## Table of volume per atom and density of states near the Fermi level for crystals that contain boron

LDA calculations in ABINIT give the volume per atom and density of states near the Fermi level of the 9 crystals that contain boron listed here.

\begin{tabular}{lrrr}
\hline
crystal & structure & volume per atom (Å³) & DOS within 0.2 eV of the Fermi level (states/eV per atom) \\
\hline
Cr2B & I4/mcm & 8.92 & 0.848 \\
WB & WC type & 11.05 & 0.835 \\
Mn2B & I4/mcm & 8.30 & 0.765 \\
Ti3PbB & Pm-3m & 15.49 & 0.734 \\
Ni2B & I4/mcm & 8.25 & 0.579 \\
Hf3PbB & Pm-3m & 18.43 & 0.532 \\
Mg3PbB & Pm-3m & 19.20 & 0.502 \\
YB2 & P6/mmm & 11.57 & 0.335 \\
In3BSb4 & P-43m & 28.82 & 0.080 \\
\hline
\end{tabular}

Cr2B has the highest density of states near the Fermi level, 0.848 states/eV per atom, and In3BSb4 the lowest, 0.080 states/eV per atom. Crystals with a larger volume per atom mostly have a lower density of states near the Fermi level. One exception is WB. Its volume per atom is larger than that of Ni2B, 11.05 Å³ against 8.25 Å³, but its density of states near the Fermi level is higher, 0.835 states/eV per atom against 0.579 states/eV per atom. Hf3PbB and YB2 also run against the tendency, since the volume per atom is larger for Hf3PbB (18.43 Å³ against 11.57 Å³) but the density of states near the Fermi level of Hf3PbB (0.532 states/eV per atom) is higher than that of YB2 (0.335 states/eV per atom).